Comparing band gap, electron affinity and ionisation energy among sheets that contain selenium

In this example we consider 9 sheets that contain selenium. For each of them the band gap, electron affinity and ionisation energy were calculated at the PBEsol+D3 level using GPAW, and the results are collected in the following table. All structures had been relaxed beforehand, using r2SCAN+D3(BJ).

| crystal | form | band gap (eV) | electron affinity (eV) | ionisation energy (eV) |
|---|---|---|---|---|
| GaIn5Te3Se3 | single layer | 1.44 | 4.184 | 5.62 |
| BiSbTeSe2 | single layer | 0.83 | 4.590 | 5.42 |
| In2TeSe | 2 layers | 0.78 | 4.443 | 5.23 |
| InSe | 3 layers | 0.78 | 4.742 | 5.52 |
| As2Se3 | 2 layers | 0.59 | 4.506 | 5.10 |
| Sb4Te5Se | 2 layers | 0.34 | 4.509 | 4.85 |
| GeSn2Se6 | 2 layers | 0.32 | 5.361 | 5.69 |
| Bi2Sb2Te5Se | 3 layers | 0.29 | 4.680 | 4.97 |
| Sn3TeSe8 | 2 layers | 0.24 | 5.273 | 5.52 |

When we compare band gap and electron affinity, we find that they tend to move in opposite directions: a larger band gap mostly goes with a smaller electron affinity. The trend does not hold for InSe and Sb4Te5Se. Although the band gap of InSe is larger (0.78 eV compared with 0.34 eV), its electron affinity of 4.742 eV is larger than the 4.509 eV of Sb4Te5Se. Of the crystals in the table, GeSn2Se6 has the largest electron affinity, 5.361 eV, and GaIn5Te3Se3 has the smallest, 4.184 eV.